# Density of states near the Fermi level and work function across films with (11-20) faces

Listed here are 10 films with (11-20) faces together with their density of states near the Fermi level and work function, each obtained from an RPBE calculation in SIESTA 5.4.2. The geometries are taken from an earlier relaxation carried out with PBEsol.

```
crystal            crystal structure                     film  DOS within 0.2 eV of the Fermi level (states/eV per atom)  work function (eV)
NaMoO2(11-20)                   R-3m                    4.2 Å                                                      0.593                1.86
Ti2CO(11-20)                    R-3m                    4.5 Å                                                      0.456                2.83
La2CuAgSi2(11-20)              P-6m2                    8.5 Å                                                      0.581                2.85
TaNbC2(11-20)                  P-6m2                    6.1 Å                                                      0.399                3.27
TaC(11-20)                   WC type                   10.6 Å                                                      0.597                3.46
TiMoC2(11-20)                  P-6m2                    7.1 Å                                                      0.541                3.55
FeNi(11-20)                  WC type                    3.7 Å                                                      1.235                3.73
Zn2Al21Ag5(11-20)                  –  10 Å, Zn at the surface                                                      0.453                3.78
Al3Cu4(11-20)                   R-3m                    6.7 Å                                                      0.330                3.98
CuAuSn2(11-20)                 P-3m1                    6.3 Å                                                      0.616                4.02
```

- No crystal here exceeds FeNi(11-20) in density of states near the Fermi level, and none falls below Al3Cu4(11-20), whose value of 0.330 states/eV per atom compares with 1.235 states/eV per atom for FeNi(11-20).
- Within this table there is no discernible connection between the density of states near the Fermi level and the work function.
- A near match in density of states near the Fermi level (0.456 states/eV per atom for Ti2CO(11-20), 0.453 states/eV per atom for Zn2Al21Ag5(11-20)) does not carry over to the work function, which is 2.83 eV for Ti2CO(11-20) and 3.78 eV for Zn2Al21Ag5(11-20).